**Computed values: bulk modulus and Debye temperature of crystals of space group P-3m1 that contain copper**

In this example, SevenNet 0.13.0 and SevenNet-0 were used to calculate the bulk modulus and Debye temperature for 10 crystals of space group P-3m1 that contain copper, and the results are collected in the table below.

| crystal | bulk modulus (GPa) | elastic Debye temperature (K) |
|---|---|---|
| GaInCu2O4 | 138 | 327 |
| ScAlCu2O4 | 140 | 481 |
| AlGaCu2O4 | 164 | 485 |
| In8Cu5Au3 | 68 | 155 |
| CaCu2Se2 | 60 | 193 |
| CuAuSn2 | 75 | 149 |
| Fe8Ni3Cu | 85 | 254 |
| AlCoCu2 | 156 | 374 |
| Cu5Au3Sb8 | 82 | 139 |
| Cu5Au3Sn8 | 76 | 157 |

Among these crystals, AlGaCu2O4 has the highest bulk modulus (164 GPa). The lowest value, 60 GPa, is found for CaCu2Se2. Next, compare bulk modulus and Debye temperature. In this table, a higher bulk modulus usually goes along with a higher Debye temperature. Exceptions do occur, such as Cu5Au3Sb8 compared with CaCu2Se2. With 82 GPa against 60 GPa, Cu5Au3Sb8 has the higher bulk modulus, but its Debye temperature (139 K) is lower than that of CaCu2Se2 (193 K). Here is another way to group the data. Taking only the 3 crystals that contain aluminium, the mean bulk modulus is 153 GPa. All the others give 83 GPa. Even with almost the same bulk modulus, 138 GPa for GaInCu2O4 and 140 GPa for ScAlCu2O4, these two crystals differ clearly in Debye temperature, at 327 K and 481 K.